This update covers 15 point defects in crystals that contain nitrogen, with the defect formation energy and density of states near the Fermi level of each calculated with PBE in GPAW.

```
crystal     crystal structure                                               defect  defect formation energy (eV)  DOS within 0.4 eV of the Fermi level (states/eV per atom)
TaW2N3                  P-6m2                          W vacancy, cell of 23 atoms                         -2.01                                                      0.246
Ti2CN                    Pmm2                     N interstitial, cell of 33 atoms                         -0.09                                                      0.590
Hf2TiN3                  C2/m                  Hf-on-Ti antisite, cell of 36 atoms                          0.03                                                      0.352
Ti3Al2MoN2               P3m1                         Mo vacancy, cell of 31 atoms                          1.20                                                      0.500
AlB4PN4                   R3m                          P vacancy, cell of 39 atoms                          1.71                                                      0.058
Zr2Hf3C2N3                 Cm  C vacancy (next to 5 Hf and 1 Zr), cell of 29 atoms                          1.93                                                      0.259
Ta2Nb2CN3                P3m1            N vacancy (site 1 of 3), cell of 31 atoms                          2.87                                                      0.365
Zr2TiN3                 P-3m1           N vacancy (next to 6 Zr), cell of 23 atoms                          3.21                                                      0.406
Hf3TiC3N                  R3m                          N vacancy, cell of 31 atoms                          3.29                                                      0.185
ZrHf3CN3                 I4mm  N vacancy (next to 4 Hf and 2 Zr), cell of 31 atoms                          3.41                                                      0.296
Hf3Ti2NbN6               Amm2           Hf vacancy (site 1 of 3), cell of 23 atoms                          3.90                                                      0.333
MoN                    P6_3mc                     O interstitial, cell of 33 atoms                          4.19                                                      0.429
Zn3BN3                 P4/mmm                          B vacancy, cell of 27 atoms                          4.31                                                      0.278
ZrMoN2                    P-6           Zr vacancy (3-fold site), cell of 35 atoms                          4.33                                                      0.253
Ta2N                    P-31m                    Ta interstitial, cell of 28 atoms                         11.26                                                      0.446
```

Put side by side, the defect formation energy and density of states near the Fermi level values show no clear pattern. The density of states near the Fermi level ranges from 0.058 states/eV per atom for the P vacancy in AlB4PN4 up to 0.590 states/eV per atom for the N interstitial in Ti2CN.